# Values of surface energy and mean nearest-neighbour distance for films with (110) faces

For 12 films with (110) faces, the table gives the surface energy and mean nearest-neighbour distance as calculated with PET-OMAD-S in UPET 0.3.1.

<table>
<tr><th>crystal</th><th>crystal structure</th><th>film</th><th>surface energy (J/m²)</th><th>mean nearest-neighbour distance (Å)</th></tr>
<tr><td>VWSi4(110)</td><td>C2/m</td><td>11.7 Å</td><td>2.436</td><td>2.5176</td></tr>
<tr><td>CuW(110)</td><td>P4/mmm</td><td>3.7 Å</td><td>2.368</td><td>2.4733</td></tr>
<tr><td>BP(110)</td><td>zinc blende</td><td>19.2 Å</td><td>2.235</td><td>1.9398</td></tr>
<tr><td>GaN(110)</td><td>zinc blende</td><td>6.4 Å</td><td>1.856</td><td>1.8871</td></tr>
<tr><td>Hf3TiCN3(110)</td><td>P4mm</td><td>9.0 Å</td><td>1.486</td><td>2.1424</td></tr>
<tr><td>HfTi2CN2(110)</td><td>I4/mmm</td><td>6.6 Å</td><td>1.432</td><td>2.0908</td></tr>
<tr><td>LiPd2Sn(110)</td><td>Heusler</td><td>4.5 Å</td><td>0.953</td><td>2.6654</td></tr>
<tr><td>BaCaSi4(110)</td><td>C222_1</td><td>19.5 Å</td><td>0.651</td><td>2.6221</td></tr>
<tr><td>GePb(110)</td><td>zinc blende</td><td>13.7 Å</td><td>0.586</td><td>2.7487</td></tr>
<tr><td>ZnS(110)</td><td>zinc blende</td><td>9.5 Å</td><td>0.512</td><td>2.2778</td></tr>
<tr><td>TiSnS4(110)</td><td>Imma</td><td>5.0 Å</td><td>0.350</td><td>2.3430</td></tr>
<tr><td>AlCuRu(110)</td><td>half-Heusler</td><td>9.9 Å</td><td>0.181</td><td>2.4352</td></tr>
</table>

The surface energy ranges from 0.181 J/m² for AlCuRu(110) to 2.436 J/m² for VWSi4(110). Across these crystals, the mean nearest-neighbour distance gives no clear indication of the surface energy.